Values of change in volume per atom and maximum gap near the Fermi level in point defects in crystals that contain zinc

For 20 point defects in crystals that contain zinc, the table reports the change in volume per atom and maximum gap near the Fermi level as calculated with PBEsol in GPAW 26.7.0.

```
crystal     crystal structure                                                            defect  change in volume (%)  max. gap near the Fermi level (eV)
Zn4SeS3                    Pm                                                          16.7% Cl                  3.57                                1.57
MgZn3O4                  P3m1                                        Cd-doped, cell of 32 atoms                  1.90                                0.92
Zn5HgSe3S3               P3m1                                                            20% Al                  2.70                                0.37
ZnCdTe2                 P-4m2                                                          12.5% Bi                  0.66                                0.23
MgZnO2                   P3m1                                        Cl-doped, cell of 36 atoms                  4.40                                1.08
ZnCdAsI                   R3m                                        Al-doped, cell of 28 atoms                  0.56                                0.28
ZnCd3Se4                P-43m                                        Sb-doped, cell of 32 atoms                  1.15                                0.34
ZnCdW2O8                   P2                                                           12.5% F                  2.44                                2.81
SrZn2P2                 P-3m1                                        Cu-doped, cell of 30 atoms                 -0.83                                0.63
K4ZnAs2                  R-3m                                        Cd-doped, cell of 28 atoms                  1.35                                0.73
Zn4TeSeS2                Pmm2                   12.5% Cl, −3% biaxial strain in the (010) plane                  1.99                                0.73
ZnS                       R3m  P-doped, −1% biaxial strain in the (111) plane, cell of 32 atoms                  0.12                                1.94
ZnCdSe2                  P3m1                                                          12.5% Cl                  2.61                                0.50
ZnGaInTe4                 I-4                                        Li-doped, cell of 35 atoms                 -0.40                                0.97
ZnCd2Te3                 P3m1                                        Hg-doped, cell of 24 atoms                  0.21                                0.56
Zn2SeS                 P6_3mc                                                           12.5% P                  0.01                                1.40
ZnSiH2O4                   Pm                                        Sb-doped, cell of 32 atoms                  7.71                                1.91
Zn3Cd3SeS5                 Cm                                        Li-doped, cell of 24 atoms                 -0.33                                1.31
ZnO               zinc blende                                                             25% H                 -1.52                                2.01
ZnGa2S4                   I-4                                        Co-doped, cell of 35 atoms                 -0.65                                0.90
```

Of all entries, Sb-doped ZnSiH2O4 has the largest change in volume per atom (7.71 %) and ZnO with 25% H the smallest change in volume per atom (-1.52 %). Knowing the maximum gap near the Fermi level of a crystal here says little about its change in volume per atom. The 5 crystals that contain oxygen have a mean change in volume per atom of 2.99 %, the others a mean of 0.85 %. P-doped ZnS and Sb-doped ZnSiH2O4 have nearly the same maximum gap near the Fermi level (1.94 eV and 1.91 eV) but clearly different changes in volume per atom (0.12 % and 7.71 %).